Each row of the table belongs to one of 12 crystals of space group R3 that contain oxygen and shows its density and lattice parameter a, as UPET calculates them with PET-MAD-S 1.6.

| crystal | density (g/cm³) | a (Å) |
|---|---|---|
| TiCd2SnO6 | 6.5 | 5.370 |
| NaLiNb2O6 | 4.5 | 5.333 |
| TiZn2SnO6 | 6.1 | 5.183 |
| Zn2GeSnO6 | 6.5 | 5.147 |
| AlGa2InO6 | 6.3 | 5.054 |
| Ti2AlCuO6 | 4.8 | 5.018 |
| ScAl2GaO6 | 4.6 | 4.970 |
| MgCdSiGeO6 | 5.5 | 4.946 |
| MgCdW2O6 | 8.9 | 4.937 |
| Ta3MoO6 | 10.8 | 4.832 |
| Al3GaO6 | 4.7 | 4.822 |
| NaV2HO6 | 3.4 | 4.792 |

Of all entries, TiCd2SnO6 has the largest lattice parameter a, at 5.370 Å, and NaV2HO6 the smallest lattice parameter a, at 4.792 Å. In this table, the lattice parameter a and the density show no clear relation. If we average over the 3 crystals that contain tin, we obtain a lattice parameter a of 5.233 Å. The remaining crystals give 4.967 Å.